Calculated mean nearest-neighbour distance and density of crystals of space group Cm

This table collects calculated mean nearest-neighbour distance and density for 13 crystals of space group Cm, obtained with PET-OMat-S in UPET. The mean atomic mass is given by the composition and needs no calculation.

<table>
<tr><th>crystal</th><th>mean nearest-neighbour distance (Å)</th><th>mean atomic mass (u)</th><th>density (g/cm³)</th></tr>
<tr><td>Zn2HgPbTe4</td><td>2.752</td><td>131.12</td><td>6.37</td></tr>
<tr><td>Zn4CdTe5</td><td>2.691</td><td>101.19</td><td>5.44</td></tr>
<tr><td>AlGa3In2SbAs5</td><td>2.547</td><td>80.18</td><td>4.99</td></tr>
<tr><td>AlGaIn3As3P2</td><td>2.499</td><td>72.79</td><td>4.69</td></tr>
<tr><td>Ga3In3As4P2</td><td>2.492</td><td>76.27</td><td>4.93</td></tr>
<tr><td>Zn6TeSe3S2</td><td>2.431</td><td>68.41</td><td>4.87</td></tr>
<tr><td>TiNb3C2</td><td>2.172</td><td>58.43</td><td>6.92</td></tr>
<tr><td>CrW2MoC4</td><td>2.149</td><td>70.46</td><td>11.68</td></tr>
<tr><td>Al2GaP2N</td><td>2.091</td><td>33.27</td><td>3.27</td></tr>
<tr><td>Al3In3P2N4</td><td>2.073</td><td>45.28</td><td>4.72</td></tr>
<tr><td>ScAlInN3</td><td>1.987</td><td>38.13</td><td>4.68</td></tr>
<tr><td>CrW3O12</td><td>1.817</td><td>49.72</td><td>5.84</td></tr>
<tr><td>Al3BN4</td><td>1.740</td><td>18.47</td><td>3.24</td></tr>
</table>

A larger mean nearest-neighbour distance mostly goes with a higher mean atomic mass in this table. The tendency does not hold for Al2GaP2N and CrW3O12. Although Al2GaP2N has a larger mean nearest-neighbour distance, 2.091 Å against 1.817 Å, its mean atomic mass of 33.27 u is lower than the 49.72 u of CrW3O12. The mean nearest-neighbour distance ranges from 1.740 Å for Al3BN4 to 2.752 Å for Zn2HgPbTe4.